### Calculated Young's modulus, bulk modulus and maximum zone-centre phonon frequency without LO shift for crystals of space group P2_1/c that contain oxygen

The following table contains calculated values: the Young's modulus, bulk modulus and maximum zone-centre phonon frequency without LO shift of 11 crystals of space group P2_1/c that contain oxygen, obtained with PBE in the unnamed code.

| crystal | Young's modulus (GPa) | bulk modulus (GPa) | max. phonon at Γ, no LO shift (cm⁻¹) |
|---|---|---|---|
| YScAl2O6 | 157.98 | 136.7 | 806.8 |
| La2NiSnO6 | 149.17 | 139.6 | 574.9 |
| ScAl2InO6 | 159.70 | 130.2 | 768.8 |
| LaScAl2O6 | 117.00 | 113.5 | 803.5 |
| HfSe2O6 | 45.17 | 28.2 | 889.1 |
| HfO2 | 245.72 | 198.2 | 739.9 |
| TiO2 | 193.45 | 122.1 | 760.5 |
| IrWO4 | 235.98 | 241.7 | 715.2 |
| LuScAl2O6 | 172.63 | 145.7 | 802.8 |
| GeSnO4 | 251.91 | 181.2 | 740.7 |
| ZrO2 | 224.15 | 188.3 | 721.6 |

The Young's modulus ranges from 45.17 GPa for HfSe2O6 to 251.91 GPa for GeSnO4. In general, a higher bulk modulus goes together with a higher Young's modulus. Compare La2NiSnO6 with TiO2. The bulk modulus is higher for La2NiSnO6 (139.6 GPa, against 122.1 GPa), while the Young's modulus of La2NiSnO6 is lower (149.17 GPa, against 193.45 GPa). The Young's modulus increases at every step of the series TiO2 193.45 GPa, ZrO2 224.15 GPa, HfO2 245.72 GPa, in which one element is replaced by the next one down its group.